For 15 point defects in crystals that contain vanadium, maximum atomic spin moment and gap between filled and empty levels were calculated with r2SCAN in GPAW 26.7.0 and are tabulated below.

```
crystal    crystal structure                                      defect  max. spin moment of an atom (μB)  gap between filled and empty levels (eV)
TaVO5                 P4/nmm                  Sn-doped, cell of 28 atoms                               0.1                                     0.000
VCu3Se4                P-43m                 V vacancy, cell of 31 atoms                               0.1                                     0.000
Ta3VO10                 Amm2                                       10% N                               0.3                                     1.222
Ta2Nb3VN6               P3m1                                     16.7% O                               0.8                                     0.000
YVO4                I4_1/amd            H interstitial, cell of 37 atoms                               0.9                                     0.408
Mg2V2O7                  P-1                                    7.14% As                               0.9                                     0.590
HfTi2VO8                  Pm   O vacancy (site 8 of 8), cell of 23 atoms                               1.0                                     0.611
VTl3Se4                I-43m                  Cl-doped, cell of 32 atoms                               1.2                                     0.000
VAg3Se3S                 R3m                  Cl-doped, cell of 32 atoms                               1.2                                     0.000
BiVO4                 I4_1/a            V interstitial, cell of 25 atoms                               1.4                                     0.176
MgV2O6                  C2/m   O vacancy (3-fold site), cell of 26 atoms                               1.5                                     0.374
TiVO3                    R3c                Ti vacancy, cell of 39 atoms                               2.1                                     0.228
Li6VCl8                Fm-3m  Cl vacancy (6-fold site), cell of 29 atoms                               2.5                                     0.542
VCrO4                   Cmcm                                    16.7% Hf                               2.6                                     0.000
VMnCuO4                 Cmcm                  Hf-doped, cell of 28 atoms                               4.3                                     0.000
```

Averaged over the 3 crystals that contain selenium, the gap between filled and empty levels is 0.000 eV. For the rest it is 0.346 eV. In this set, the gap between filled and empty levels does not follow the maximum atomic spin moment in any clear way.